## Overview of Young's modulus, transverse speed of sound and formation energy in crystals of space group Imm2

The table below lists the Young's modulus, transverse speed of sound and formation energy of 7 crystals of space group Imm2, all calculated with PET-OMAD-S in UPET.

```
crystal	Young's modulus (GPa)	transverse speed of sound (km/s)	formation energy (eV/atom)
B3SbAsP	231	4.3	0.0448
AlB4As5	198	4.1	0.0061
TiVW2N2	309	3.1	-0.7445
Al3SbAsP	84	3.0	-0.3347
Ga3SbAsP	89	2.6	-0.2418
Ti2TaVMo2	140	2.4	0.1144
SiPb2	36	1.3	0.4007
```

Looking at Young's modulus and transverse speed of sound side by side, most crystals with a higher Young's modulus also show a higher transverse speed of sound. One exception is Ti2TaVMo2. Its Young's modulus is higher than that of Al3SbAsP (140 GPa against 84 GPa), yet its transverse speed of sound is lower (2.4 km/s against 3.0 km/s). Take B3SbAsP 4.3 km/s, Al3SbAsP 3.0 km/s, Ga3SbAsP 2.6 km/s: a single element moves down its group from one entry to the next, and the transverse speed of sound goes down every time. If you split the table, the 4 crystals that contain arsenic come to a mean transverse speed of sound of 3.5 km/s, compared with 2.3 km/s for the rest.